**Calculated lattice parameters a of crystals of space group P3 that contain nitrogen**

For 15 crystals of space group P3 that contain nitrogen, the table gives lattice parameters a as calculated with PBEsol in VASP. Unlike the other columns, the mean atomic mass comes from the formula, not from the calculations.

| crystal | a (Å) | mean atomic mass (u) |
|---|---|---|
| Hf3Ta3C2N | 5.46 | 124.0 |
| Ta3Mo3C2N | 5.24 | 96.5 |
| Ta3W2MoN6 | 5.15 | 90.9 |
| ZrHf2W3N6 | 5.19 | 90.3 |
| Ta3WMo2N6 | 5.15 | 83.6 |
| Zr2HfW3N6 | 5.20 | 83.0 |
| Ta3V3C2N | 5.16 | 81.5 |
| TaNbCN | 5.23 | 75.0 |
| Ta3Nb2CrN6 | 5.14 | 72.1 |
| Ta3NbCr2N6 | 5.08 | 68.6 |
| TaNbVN3 | 5.09 | 61.1 |
| YGaIn4N6 | 6.11 | 58.5 |
| V2WN3 | 4.96 | 54.6 |
| Al2Ga3InAsN5 | 5.78 | 43.6 |
| Sc2AlGa3PN5 | 5.87 | 35.6 |

Of the crystals in the table, YGaIn4N6 has the largest lattice parameter a, 6.11 Å, and V2WN3 the smallest lattice parameter a, 4.96 Å. In this table the lattice parameter a and the mean atomic mass show no clear relation. On average, the lattice parameter a is 5.92 Å for the 3 crystals that contain gallium and 5.17 Å for the others.